Below you will find ionisation energy, electron affinity and band gap of 7 sheets that contain sulfur. The numbers come from PBEsol calculations run in GPAW. Before these calculations, the structures were relaxed with a different method, r2SCAN+D3(BJ).

```
crystal         form  ionisation energy (eV)  electron affinity (eV)  band gap (eV)
TiSn2S6     2 layers                    6.42                    5.94            0.5
HfSeS       3 layers                    5.76                    5.23            0.5
Hf2SnS6     2 layers                    6.56                    5.61            1.0
HfS3        3 layers                    5.89                    4.93            1.0
Hf3SeS5     2 layers                    6.19                    5.18            1.0
HfS2        3 layers                    6.39                    5.33            1.1
Pt2SnSe4S2  2 layers                    5.78                    4.52            1.3
```

In most cases a higher ionisation energy goes along with a larger electron affinity. HfS3 and HfSeS are a case where it does not hold. HfS3 has 5.89 eV for ionisation energy and HfSeS has 5.76 eV, yet the electron affinity of HfS3 is smaller, at 4.93 eV against 5.23 eV.